Calculations with LAK in VASP gave the band gaps of the 10 crystals that contain zirconium in this table. A separate method, r2SCAN+D3(BJ), was used to relax the structures first. Only the mean atomic mass is taken from the formula. The calculations do not supply it.

| crystal | structure | mean atomic mass (u) | band gap (eV) |
|---|---|---|---|
| Zr2HfSnTe8 | Cm | 125.04 | 0.0 |
| Zr2Te5S | Pm | 106.56 | 0.0 |
| Zr2HfSnSe8 | Cm | 92.62 | 0.6 |
| ZrPtAs2Cl2 | P2/m | 84.51 | 0.0 |
| ZrSe2 | fluorite | 83.06 | 0.0 |
| ZrSe2 | P2_1/c | 83.06 | 0.8 |
| ZrSe2 | CdI2 type | 83.06 | 0.7 |
| ZrTiSe4 | P2/m | 75.83 | 0.2 |
| Zr2HfSnS8 | Cm | 61.34 | 1.2 |
| Zr3HfS8 | C2/m | 59.05 | 1.4 |

Across Zr2HfSnS8 1.2 eV, Zr2HfSnSe8 0.6 eV, Zr2HfSnTe8 0.0 eV, where one element moves down its group, the band gap drops step by step. As a tendency, the mean atomic mass is lower where the band gap is larger. Compare Zr2HfSnSe8 and ZrSe2 (fluorite): Zr2HfSnSe8 has the larger band gap (0.6 eV, 0.0 eV), but the higher mean atomic mass (92.62 u, 83.06 u). Compare ZrSe2 (P2_1/c) with ZrTiSe4 as well. The band gap of ZrSe2 (P2_1/c) is larger (0.8 eV versus 0.2 eV), while its mean atomic mass is higher (83.06 u versus 75.83 u), which is another exception. The 3 crystals that contain sulfur have a mean band gap of 0.9 eV, the others one of 0.3 eV.